Calculated electron affinity, ionisation energy and minimum direct gap for films with (010) faces that contain oxygen

I calculated the electron affinity, ionisation energy and minimum direct gap of 6 films with (010) faces that contain oxygen with LDA, using CP2K 2026.2, and collected the results in the following table. The crystal structures used here had been relaxed beforehand with PBE.

| crystal | crystal structure | film | electron affinity (eV) | ionisation energy (eV) | minimum direct gap (eV) |
|---|---|---|---|---|---|
| TiSiO4(010) | Cmmm | 9.5 Å | 7.39 | 7.829 | 0.442 |
| Ge2N2O(010) | Cmc2_1 | 5.8 Å | 5.19 | 6.651 | 1.472 |
| LaInCu2O4(010) | C2/m | 7.3 Å | 3.38 | 4.676 | 1.311 |
| La2MgTiO6(010) | P2_1/c | 8.5 Å | 3.11 | 6.066 | 3.005 |
| ZrO2(010) | P2_1/c | 10.5 Å | 1.85 | 4.007 | 2.152 |
| LaYO3(010) | P2_1/m | 5.7 Å | 1.62 | 4.161 | 2.688 |

The largest minimum direct gap in the table was found for La2MgTiO6(010), at 3.005 eV, while the smallest minimum direct gap was that of TiSiO4(010), at 0.442 eV. When the crystals were compared, those with a larger electron affinity mostly had a smaller minimum direct gap. This did not hold for Ge2N2O(010) and LaInCu2O4(010). The electron affinity of Ge2N2O(010) was larger, 5.19 eV against 3.38 eV, yet its minimum direct gap was larger, 1.472 eV against 1.311 eV.